The table lists the minimum direct gaps of 13 crystals of space group P4/mmm, calculated with WC in ABINIT. All structures had been relaxed with PBEsol prior to the calculations. The mean atomic mass is not a calculated result. It follows from the formula.

```
crystal     minimum direct gap (eV)  mean atomic mass (u)
SrTi2GeO6                     2.168                    35
Mg2HfSnO6                     1.260                    44
HfPbSO2                       1.407                    90
Ba2CeZrO6                     2.372                    60
Sr2TiSnO6                     3.033                    44
Sr2HfSnO6                     3.010                    57
Sr2HfTiO6                     2.101                    50
HfTiPb2O6                     1.663                    74
BaHfSO2                       2.344                    76
Ba2SrHf3O9                    3.839                    69
HfSnPb2O6                     2.431                    81
Ba2ZrTiO6                     2.377                    51
Ba2ZrSnO6                     3.544                    58
```

Ba2SrHf3O9 has the largest minimum direct gap in the table (3.839 eV), and Mg2HfSnO6 has the smallest minimum direct gap (1.260 eV). No clear relation between the minimum direct gap and the mean atomic mass is seen in this table.